The table gives the change in volume per atom and distance to the site's neighbours calculated for 15 point defects in crystals that contain cobalt. The calculations were performed with UPET at the PET-MAD-S 1.6 level.

| crystal | crystal structure | defect | change in volume (%) | mean distance to neighbours (Å) |
|---|---|---|---|---|
| CoPtO2 | R-3m | Ge-doped, cell of 28 atoms | 1.3 | 1.8981 |
| CoPdO2 | R-3m | 14.3% Cu | -0.8 | 1.9014 |
| CoNiSi4 | P4/mmm | Fe-doped, cell of 24 atoms | -0.1 | 2.2755 |
| MnCo2 | CdI2 type | Ni-doped, cell of 27 atoms | -0.2 | 2.4410 |
| Ti4Co7Ge6 | Im-3m | 14.3% Ru | 2.4 | 2.4465 |
| TiCoSi | P-62m | 11.1% Ge | 0.8 | 2.4860 |
| Co3NiSi3Ge | R3 | Ga-doped, cell of 32 atoms | -0.1 | 2.5638 |
| Al4CoNiRu2 | R-3m | Pd-doped, cell of 32 atoms | 0.5 | 2.5653 |
| CoNi4Si10 | I4/mmm | 10% As | 2.9 | 2.5878 |
| InCo3PbS2 | R-3m | Ga-doped, cell of 28 atoms | -1.1 | 2.6285 |
| Al3Co | Cu3Au type | Ga-doped, cell of 32 atoms | 0.0 | 2.6590 |
| CaAl9CoAu | P-6m2 | Si-doped, cell of 24 atoms | -0.9 | 2.7432 |
| Hf4Co7Ge6 | Im-3m | 25% Zr | 0.4 | 2.7857 |
| ScCo3B2 | P6/mmm | Ta-doped, cell of 36 atoms | -0.6 | 2.8102 |
| TaNb3Co8 | P-4m2 | Hf-doped, cell of 24 atoms | 0.7 | 2.8240 |

Among the crystals considered, CoNi4Si10 with 10% As has the largest change in volume per atom, at 2.9 %, while the smallest change in volume per atom, -1.1 %, is obtained for Ga-doped InCo3PbS2. For the crystals in the table, the distance to the site's neighbours gives no clear indication of the change in volume per atom. The distance to the site's neighbours of Pd-doped Al4CoNiRu2 and CoNi4Si10 with 10% As is almost the same (2.5653 Å and 2.5878 Å), but their change in volume per atom differs clearly (0.5 % and 2.9 %).